# Results for the band gap and mean nearest-neighbour distance of crystals of space group R3m that contain tellurium

For 6 crystals of space group R3m that contain tellurium, the band gap and mean nearest-neighbour distance were computed at the rSCAN level with VASP 6.6.1. The values are given in the table. The mean atomic mass in the table was obtained directly from the formula and not from the calculations.

| crystal | band gap (eV) | mean atomic mass (u) | mean nearest-neighbour distance (Å) |
|---|---|---|---|
| GaHgSbTe | 0.00 | 130 | 2.688 |
| ZnHgTeSe | 0.00 | 118 | 2.612 |
| CdHgTeSe | 0.00 | 130 | 2.722 |
| GeTe | 0.60 | 100 | 2.816 |
| MgHgTeSe | 0.63 | 108 | 2.694 |
| MnCdTe2 | 1.06 | 106 | 2.774 |

Crystals with a larger mean nearest-neighbour distance mostly showed a lower mean atomic mass. One deviation concerned CdHgTeSe and ZnHgTeSe. Although CdHgTeSe had the larger mean nearest-neighbour distance, with 2.722 Å against 2.612 Å, its mean atomic mass (130 u) was higher than that of ZnHgTeSe (118 u). The mean nearest-neighbour distance ranged from 2.612 Å for ZnHgTeSe to 2.816 Å for GeTe.